### Crystals of space group P4/nmm: volume per atom and maximum zone-centre phonon frequency without LO shift

The calculations used PBE as implemented in the unnamed plane-wave code. They were carried out for 6 crystals of space group P4/nmm. The table gives the resulting volume per atom and maximum zone-centre phonon frequency without LO shift. The mean atomic mass depends only on the formula. It is not an output of the calculations. Measured volumes are usually slightly smaller than those from PBE. The calculated densities are correspondingly slightly low.

```
crystal   mean atomic mass (u)  volume per atom (Å³)  max. phonon at Γ, no LO shift (cm⁻¹)
HfTaN2                    96.9                11.258                                581.50
NbCr2WN2                  68.1                10.990                                566.36
TaNbN                     96.0                13.242                                560.32
ZrSiTe                    82.3                22.910                                324.85
BaCdPF                    74.9                22.888                                280.38
LaZnSbSe                 101.3                26.599                                174.37
```

The volume per atom and the maximum zone-centre phonon frequency without LO shift tend to move in opposite directions. This holds for most entries. An exception appears with HfTaN2 and NbCr2WN2. With 11.258 Å³, HfTaN2 has the larger volume per atom, while NbCr2WN2 has 10.990 Å³. The maximum zone-centre phonon frequency without LO shift of HfTaN2, 581.50 cm⁻¹, is higher than the 566.36 cm⁻¹ of NbCr2WN2. The volume per atom ranges from 10.990 Å³ for NbCr2WN2 to 26.599 Å³ for LaZnSbSe. Split the table into the 3 crystals that contain nitrogen and the others. The mean volume per atom is 11.830 Å³ in the first group. It is 24.132 Å³ in the second.